For 9 crystals that contain phosphorus, we calculated the net spin moments per atom with revPBE in GPAW 26.7.0, and the results are collected in the table below. For the geometries, we relied on an earlier relaxation with PBEsol. Mean atomic masses were taken from the formulas and are not results of the calculations.

```
crystal           mean atomic mass (u)  net moment per atom (μB)
LiVP3HO10 (C2)                   19.49                     0.125
MnFeP2O6 (R3m)                   26.87                     0.100
GaFeP2O6 (R3m)                   28.35                     0.500
NaMnP (P4/nmm)                   36.30                     0.437
MnCoP (P-62m)                    48.28                     0.983
FeCoP (P-62m)                    48.58                     0.693
Fe4AsP (P4mm)                    54.88                     0.000
MnMo3P4 (P-6m2)                  58.34                     0.076
CeAg2P2 (P4/nmm)                 83.56                     0.172
```

The mean atomic mass and the net spin moment per atom do not appear to be related in any systematic way here. MnCoP shows the largest net spin moment per atom in the set, 0.983 μB, and Fe4AsP the smallest, 0.000 μB.